**Crystals of space group P-6 that contain oxygen: lattice parameter a, band gap and density**

This page collects calculated values of lattice parameter a, band gap and density for 9 crystals of space group P-6 that contain oxygen. All calculations were carried out in VASP 6.6.1 with PBEsol.

| crystal | a (Å) | band gap (eV) | density (g/cm³) |
|---|---|---|---|
| YScH6O6 | 6.188 | 4.030 | 3.562 |
| LuYH6O6 | 6.201 | 3.707 | 5.287 |
| LaYH6O6 | 6.365 | 3.703 | 4.299 |
| YInH6O6 | 6.412 | 2.950 | 4.331 |
| BaSrH3NO6 | 6.747 | 2.737 | 3.923 |
| HfMn5O6 | 5.111 | 0.000 | 7.000 |
| Zr5HfO6 | 5.239 | 0.000 | 8.081 |
| HfSn5O6 | 5.546 | 0.000 | 7.577 |
| HfTi5O6 | 5.010 | 0.000 | 6.774 |

The densities and band gaps broadly run against each other: where the density is higher, the band gap is mostly smaller. A case that does not fit is the comparison of LuYH6O6 (density 5.287 g/cm³, band gap 3.707 eV) with BaSrH3NO6 (density 3.923 g/cm³, band gap 2.737 eV), where the higher density is accompanied by a larger band gap. The 5 crystals that contain hydrogen have a mean band gap of 3.425 eV, compared with 0.000 eV for the others.